### Crystals of space group R-3m that contain oxygen and their volume per atom and maximum atomic spin moment

Calculations with PBE+U in VASP gave the volume per atom and maximum atomic spin moment of 11 crystals of space group R-3m that contain oxygen. The table shows the results. The mean atomic mass is not a calculated result. It follows from the formula.

\begin{tabular}{lrrr}
\hline
crystal & volume per atom (Å³) & mean atomic mass (u) & max. spin moment of an atom (μB) \\
\hline
SrMn3CoO8 & 13.94 & 33.8 & 3.20 \\
CaCr3NiO8 & 12.97 & 29.4 & 2.17 \\
BaCr3NiO8 & 14.74 & 36.9 & 2.21 \\
Na2Cr3SbO8 & 12.23 & 32.3 & 2.99 \\
SrCr3NiO8 & 13.90 & 33.1 & 2.19 \\
Ni5BiO8 & 11.43 & 45.0 & 1.80 \\
NaCr3Fe2O8 & 11.01 & 29.9 & 4.19 \\
NiOs2O6 & 12.68 & 59.5 & 1.72 \\
Li5MnCr4O10 & 9.31 & 22.9 & 4.03 \\
K2Mn3PdO6 & 17.57 & 37.1 & 3.68 \\
Li4AlCo3O8 & 8.19 & 22.5 & 0.00 \\
\hline
\end{tabular}

Knowing the mean atomic mass of a crystal here says little about its maximum atomic spin moment. NaCr3Fe2O8 has the largest maximum atomic spin moment in the table, 4.19 μB. Li4AlCo3O8 has the smallest, 0.00 μB.

A mean maximum atomic spin moment of 3.64 μB holds for the 3 crystals that contain manganese. The other crystals have a mean maximum atomic spin moment of 2.16 μB. Along CaCr3NiO8 2.17 μB, SrCr3NiO8 2.19 μB, BaCr3NiO8 2.21 μB, only one element is replaced, each time by the next one down its group. Each step raises the maximum atomic spin moment. These calculations do not show whether all of these crystals can be made. Some exist only on paper.